### Results for crystals that contain silicon: band gaps

For 7 crystals that contain silicon, I calculated the band gaps with WC, using ABINIT. The values are collected below. These values refer to structures relaxed beforehand with HSE06. The mean atomic mass follows from the formula alone and was not calculated.

```
crystal,structure,band gap (eV),mean atomic mass (u)
SiSn3O8,P3,2.454,42.68
SnSiO4,P4_122,2.773,35.13
SnSiO4,F-43m,3.112,35.13
SnSiO4,P6_3,3.251,35.13
Si3SnO8,P3,3.634,27.58
Si2N2O,Cmc2_1,5.025,20.04
SiO2,P4_12_12,5.785,20.03
```

On the whole, the band gap runs against the mean atomic mass: where the mean atomic mass is higher, the band gap is usually smaller. SiSn3O8 shows the smallest band gap (2.454 eV), and SiO2 the largest (5.785 eV).

One should expect WC band gaps to come out smaller than measured band gaps.